Data set: maximum gap near the Fermi level and outward shift of the neighbours of potassium vacancies

Here we report the maximum gap near the Fermi level and outward shift of the neighbours for 15 potassium vacancies, all calculated with r2SCAN using the unnamed code.

```json
[
  {"crystal": "K2Ga3", "crystal structure": "I4/mmm", "defect": "K vacancy (16-fold site), cell of 29 atoms", "max. gap near the Fermi level (eV)": 0.5, "mean outward shift of neighbours (Å)": -0.10},
  {"crystal": "K2BaSi4", "crystal structure": "Ima2", "defect": "K vacancy (10-fold site), cell of 27 atoms", "max. gap near the Fermi level (eV)": 1.5, "mean outward shift of neighbours (Å)": -0.05},
  {"crystal": "KBi2SbO6", "crystal structure": "R3", "defect": "K vacancy, cell of 39 atoms", "max. gap near the Fermi level (eV)": 2.5, "mean outward shift of neighbours (Å)": -0.03},
  {"crystal": "KLaZnH6", "crystal structure": "P3m1", "defect": "K vacancy, cell of 53 atoms", "max. gap near the Fermi level (eV)": 1.9, "mean outward shift of neighbours (Å)": 0.00},
  {"crystal": "K2GeAs2", "crystal structure": "Ibam", "defect": "K vacancy, cell of 29 atoms", "max. gap near the Fermi level (eV)": 1.2, "mean outward shift of neighbours (Å)": 0.02},
  {"crystal": "KTaO3", "crystal structure": "cubic perovskite", "defect": "K vacancy, cell of 39 atoms", "max. gap near the Fermi level (eV)": 2.7, "mean outward shift of neighbours (Å)": 0.03},
  {"crystal": "KNbO3", "crystal structure": "P4mm", "defect": "K vacancy, cell of 29 atoms", "max. gap near the Fermi level (eV)": 1.9, "mean outward shift of neighbours (Å)": 0.03},
  {"crystal": "K2PtCl4", "crystal structure": "P4/mmm", "defect": "K vacancy, cell of 27 atoms", "max. gap near the Fermi level (eV)": 2.2, "mean outward shift of neighbours (Å)": 0.06},
  {"crystal": "KNiF3", "crystal structure": "cubic perovskite", "defect": "K vacancy, cell of 39 atoms", "max. gap near the Fermi level (eV)": 3.0, "mean outward shift of neighbours (Å)": 0.07},
  {"crystal": "KMgF3", "crystal structure": "cubic perovskite", "defect": "K vacancy, cell of 39 atoms", "max. gap near the Fermi level (eV)": 8.3, "mean outward shift of neighbours (Å)": 0.07},
  {"crystal": "K2SiF6", "crystal structure": "Fm-3m", "defect": "K vacancy, cell of 35 atoms", "max. gap near the Fermi level (eV)": 8.7, "mean outward shift of neighbours (Å)": 0.07},
  {"crystal": "K2WO4", "crystal structure": "C2/m", "defect": "K vacancy (site 2 of 2), cell of 27 atoms", "max. gap near the Fermi level (eV)": 5.2, "mean outward shift of neighbours (Å)": 0.08},
  {"crystal": "KCl", "crystal structure": "Immm", "defect": "K vacancy, −1% biaxial strain in the (110) plane, cell of 31 atoms", "max. gap near the Fermi level (eV)": 5.9, "mean outward shift of neighbours (Å)": 0.10},
  {"crystal": "KBe2BO3F2", "crystal structure": "R32", "defect": "K vacancy, cell of 35 atoms", "max. gap near the Fermi level (eV)": 7.2, "mean outward shift of neighbours (Å)": 0.17},
  {"crystal": "K2O", "crystal structure": "antifluorite", "defect": "K vacancy, cell of 47 atoms", "max. gap near the Fermi level (eV)": 2.2, "mean outward shift of neighbours (Å)": 0.23}
]
```

- A larger outward shift of the neighbours generally goes with a larger maximum gap near the Fermi level in this table.
- The tendency does not hold for the K vacancy in K2O and the K vacancy in KMgF3. Although the K vacancy in K2O has a larger outward shift of the neighbours (0.23 Å, against 0.07 Å for the K vacancy in KMgF3), its maximum gap near the Fermi level of 2.2 eV is smaller than the 8.3 eV of the K vacancy in KMgF3.
- The K vacancy in K2O has the largest outward shift of the neighbours in the table, at 0.23 Å, and the K vacancy in K2Ga3 has the smallest, at -0.10 Å.